## Table of change in volume per atom and maximum gap near the Fermi level for selenium-doped crystals that contain chlorine

I calculated the change in volume per atom and maximum gap near the Fermi level of 10 selenium-doped crystals that contain chlorine with PBEsol, using VASP 6.6.1, and collected the results in the table below.

\begin{tabular}{lrrrr}
\hline
crystal & crystal structure & defect & change in volume (\%) & max. gap near the Fermi level (eV) \\
\hline
NaClO3 & P2\_1/m & Se-doped, cell of 30 atoms & 1.7 & 4.257 \\
CsRbCl2 & P4/mmm & Se-doped, cell of 32 atoms & 1.1 & 3.461 \\
NaCl & Immm & Se-doped, +0.75\% biaxial strain in the (110) plane, cell of 32 atoms & 1.6 & 3.385 \\
K2BrCl & R-3m & Se-doped, cell of 28 atoms & 1.3 & 3.149 \\
Cs2YAgCl6 & Fm-3m & Se-doped, cell of 30 atoms & 0.8 & 2.970 \\
Na3ClO & Pm-3m & Se-doped, cell of 40 atoms & 0.5 & 2.105 \\
LiAgCl2 & R3m & Se-doped, cell of 28 atoms & 0.5 & 2.102 \\
Ca3PCl3 & Pm-3m & Se-doped, cell of 28 atoms & -0.1 & 1.875 \\
Mg4AsBr3Cl2 & P-62m & Se-doped, cell of 30 atoms & 0.7 & 0.979 \\
Cu4ICl3 & R3m & Se-doped, −1\% biaxial strain in the (111) plane, cell of 32 atoms & -1.0 & 0.586 \\
\hline
\end{tabular}

The change in volume per atom is largest for Se-doped NaClO3, at 1.7 %, and smallest for Se-doped Cu4ICl3, at -1.0 %. Most crystals with a larger maximum gap near the Fermi level also come out with a larger change in volume per atom. Se-doped Na3ClO has a larger maximum gap near the Fermi level than Se-doped Mg4AsBr3Cl2 (2.105 eV against 0.979 eV), yet its change in volume per atom is smaller (0.5 % against 0.7 %). Of the crystals in the table, 3 contain sodium. Their mean change in volume per atom is 1.3 %, while the others average 0.5 %.